## Table of electron affinity, minimum direct gap and ionisation energy: films that contain germanium

Using VASP at the PBE level, I obtained the electron affinity, minimum direct gap and ionisation energy of 15 films that contain germanium, as listed below. I took the crystal structures from earlier relaxations with PBEsol.

```json
[
  {"crystal": "GeSnSb2Te5(010)", "crystal structure": "Cm", "film": "12.2 Å", "electron affinity (eV)": 3.96, "minimum direct gap (eV)": 0.535, "ionisation energy (eV)": 4.45},
  {"crystal": "Ge4SnTe5(010)", "crystal structure": "Cm", "film": "8.4 Å", "electron affinity (eV)": 4.00, "minimum direct gap (eV)": 0.679, "ionisation energy (eV)": 4.50},
  {"crystal": "SiGeSn2(11-20)", "crystal structure": "R3m", "film": "8.6 Å, H-capped", "electron affinity (eV)": 3.57, "minimum direct gap (eV)": 1.135, "ionisation energy (eV)": 4.52},
  {"crystal": "Si5Ge(010)", "crystal structure": "Imm2", "film": "11.6 Å, H-capped", "electron affinity (eV)": 3.65, "minimum direct gap (eV)": 0.947, "ionisation energy (eV)": 4.59},
  {"crystal": "GeSnTeS(11-20)", "crystal structure": "R3m", "film": "8.3 Å", "electron affinity (eV)": 3.96, "minimum direct gap (eV)": 0.793, "ionisation energy (eV)": 4.65},
  {"crystal": "Ge3Sn3Te3SeS2(010)", "crystal structure": "Cm", "film": "12.4 Å", "electron affinity (eV)": 3.97, "minimum direct gap (eV)": 0.781, "ionisation energy (eV)": 4.65},
  {"crystal": "MgGeN2(11-20)", "crystal structure": "P3m1", "film": "9.6 Å", "electron affinity (eV)": 4.00, "minimum direct gap (eV)": 0.800, "ionisation energy (eV)": 4.80},
  {"crystal": "Si3Ge2(110)", "crystal structure": "C2/m", "film": "7.7 Å, H-capped", "electron affinity (eV)": 3.32, "minimum direct gap (eV)": 1.645, "ionisation energy (eV)": 4.82},
  {"crystal": "Ge2Sn(11-20)", "crystal structure": "P3m1", "film": "4.2 Å, H-capped", "electron affinity (eV)": 3.27, "minimum direct gap (eV)": 1.959, "ionisation energy (eV)": 4.88},
  {"crystal": "SiGe5(100)", "crystal structure": "Imm2", "film": "4.0 Å, H-capped", "electron affinity (eV)": 2.96, "minimum direct gap (eV)": 2.088, "ionisation energy (eV)": 4.91},
  {"crystal": "SiGe(010)", "crystal structure": "Ama2", "film": "5.5 Å, H-capped", "electron affinity (eV)": 3.29, "minimum direct gap (eV)": 1.957, "ionisation energy (eV)": 5.23},
  {"crystal": "Ge3Sn(11-20)", "crystal structure": "P3m1", "film": "4.2 Å, H-capped", "electron affinity (eV)": 2.80, "minimum direct gap (eV)": 2.816, "ionisation energy (eV)": 5.33},
  {"crystal": "Ge2N2O(010)", "crystal structure": "Cmc2_1", "film": "8.7 Å", "electron affinity (eV)": 4.87, "minimum direct gap (eV)": 1.695, "ionisation energy (eV)": 6.57},
  {"crystal": "GeO2(101)", "crystal structure": "rutile", "film": "9.7 Å", "electron affinity (eV)": 5.83, "minimum direct gap (eV)": 1.582, "ionisation energy (eV)": 7.41},
  {"crystal": "TiGeO4(010)", "crystal structure": "Cmmm", "film": "12.9 Å", "electron affinity (eV)": 6.39, "minimum direct gap (eV)": 1.371, "ionisation energy (eV)": 7.76}
]
```

In most cases, the crystal with the larger minimum direct gap also has the higher ionisation energy. Not every pair follows this. For Ge2Sn(11-20) the minimum direct gap is 1.959 eV and for TiGeO4(010) it is 1.371 eV, so Ge2Sn(11-20) has the larger minimum direct gap, yet the ionisation energy of Ge2Sn(11-20), 4.88 eV, is lower than that of TiGeO4(010), 7.76 eV. Of the crystals in the table, 4 contain tellurium. Their mean minimum direct gap is 0.697 eV, against 1.636 eV for the remaining ones. I find the largest minimum direct gap for Ge3Sn(11-20) (2.816 eV) and the smallest for GeSnSb2Te5(010) (0.535 eV).